Density of states near the Fermi level, mean nearest-neighbour distance and layer spacing for a set of sheets that contain niobium

We calculated the density of states near the Fermi level, mean nearest-neighbour distance and layer spacing of 8 sheets that contain niobium with LDA in SIESTA 5.4.2, and the table summarizes the results.

| crystal | form | DOS within 0.2 eV of the Fermi level (states/eV per atom) | mean nearest-neighbour distance (Å) | layer spacing (Å) |
|---|---|---|---|---|
| NbWTe4 | 4 layers | 0.4 | 2.7583 | 6.661 |
| NbS2 | 2 layers | 0.6 | 2.4538 | 5.878 |
| NbWS4 | 2 layers | 0.5 | 2.4042 | 5.818 |
| TaNbPdS6 | 2 layers | 0.2 | 2.3857 | 5.627 |
| Nb2CS2 | 3 layers | 0.3 | 2.3166 | 8.407 |
| NbWI2N2 | 2 layers | 0.4 | 2.2961 | 5.893 |
| NbWN2Cl2 | 2 layers | 0.3 | 2.1638 | 5.438 |
| TaNbO4 | 2 layers | 0.5 | 2.0151 | 4.726 |

Looking at the density of states near the Fermi level column, the largest value is 0.6 states/eV per atom for NbS2 and the smallest is 0.2 states/eV per atom for TaNbPdS6. Sorting the table by mean nearest-neighbour distance does not bring the density of states near the Fermi level into any recognizable order. Although the mean nearest-neighbour distance of NbWS4 (2.4042 Å) is close to that of TaNbPdS6 (2.3857 Å), their densities of states near the Fermi level differ clearly, at 0.5 states/eV per atom and 0.2 states/eV per atom.